Point defects in crystals that contain cobalt, with calculated maximum shift of a host atom, maximum atomic spin moment and density of states near the Fermi level

Below are 12 point defects in crystals that contain cobalt. For each, the table gives maximum shift of a host atom, maximum atomic spin moment and density of states near the Fermi level as calculated with PBE in the unnamed code.

\begin{tabular}{lrrrrr}
\hline
crystal & crystal structure & defect & max. shift of a host atom (Å) & max. spin moment of an atom (μB) & DOS within 0.4 eV of the Fermi level (states/eV per atom) \\
\hline
AlFe2Co & P4/mmm & N interstitial, cell of 33 atoms & 0.099 & 2.410 & 0.9 \\
LiCo2O4 & P2/m & Co vacancy (site 1 of 2), cell of 27 atoms & 0.229 & 0.683 & 0.5 \\
Ti4Co7Ge6 & Im-3m & Co-on-Ti antisite, cell of 34 atoms & 0.088 & 1.554 & 0.7 \\
Co2Si & Pnma & Co vacancy (site 1 of 2), cell of 23 atoms & 0.150 & 0.442 & 1.0 \\
MnCo2Ni & Pmm2 & Co vacancy (next to 6 Co, 4 Mn and 2 Ni), cell of 31 atoms & 0.062 & 2.513 & 1.4 \\
La2FeCoSi2 & P-4m2 & Si-on-Fe antisite, cell of 24 atoms & 0.123 & 0.068 & 0.7 \\
CoRh & WC type & N interstitial, cell of 37 atoms & 0.123 & 1.992 & 1.2 \\
MnCoNi6 & P4/mmm & Ni-on-Co antisite, cell of 32 atoms & 0.009 & 3.294 & 1.2 \\
FeCo & C2/m & Fe vacancy (next to 4 Co and 4 Fe), cell of 23 atoms & 0.066 & 2.763 & 0.8 \\
Fe6Co5Ni & Pmmm & Co vacancy (site 3 of 3), cell of 23 atoms & 0.097 & 2.842 & 0.8 \\
AlCo & P2\_13 & Al-on-Co antisite, cell of 32 atoms & 0.148 & 0.363 & 0.8 \\
Fe4CoNi3 & Cmmm & Ni-on-Fe antisite, cell of 32 atoms & 0.031 & 2.695 & 0.9 \\
\hline
\end{tabular}

A larger maximum atomic spin moment mostly goes with a smaller maximum shift of a host atom in this table. An example that breaks the trend is the Co vacancy in LiCo2O4, whose maximum atomic spin moment of 0.683 μB is larger than the 0.068 μB of the Si-on-Fe antisite in La2FeCoSi2, but whose maximum shift of a host atom of 0.229 Å is larger than the 0.123 Å of the Si-on-Fe antisite in La2FeCoSi2.